# Calculated longitudinal speed of sound, Poisson's ratio and heat capacity at 300 K of crystals that contain phosphorus

For 12 crystals that contain phosphorus, we calculated the longitudinal speed of sound, Poisson's ratio and heat capacity at 300 K with PET-OMAD-S in UPET, and the results are collected in the table below.

```
crystal,longitudinal speed of sound (km/s),Poisson's ratio,isobaric heat capacity at 300 K (J/(K·mol of atoms))
Y4Sb3P (Pm-3m),4.49,0.250,25
GaIn3As3P (R3m),4.23,0.297,24
InP (zinc blende),4.71,0.286,23
AlGa2SbP2 (P3m1),5.21,0.275,22
Al3Sb2P (P3m1),5.09,0.286,22
SrCaRu4P4 (Cmmm),5.06,0.185,22
Ga3InP4 (I-42m),5.39,0.279,22
Al2SbP (R3m),5.45,0.294,22
Al4SbP3 (P-43m),6.37,0.283,21
Li3P (P6_3/mmc),7.54,0.166,21
Al2InP2N (P3m1),6.39,0.304,20
Al3P2N (Cmc2_1),8.25,0.292,19
```

The longitudinal speed of sound ranges from 4.23 km/s for GaIn3As3P to 8.25 km/s for Al3P2N. A higher longitudinal speed of sound mostly goes together with a lower heat capacity at 300 K. One departure from this trend involves Y4Sb3P and GaIn3As3P: although the longitudinal speed of sound of Y4Sb3P is higher (4.49 km/s versus 4.23 km/s), its heat capacity at 300 K, 25 J/(K·mol of atoms), is higher than that of GaIn3As3P, 24 J/(K·mol of atoms).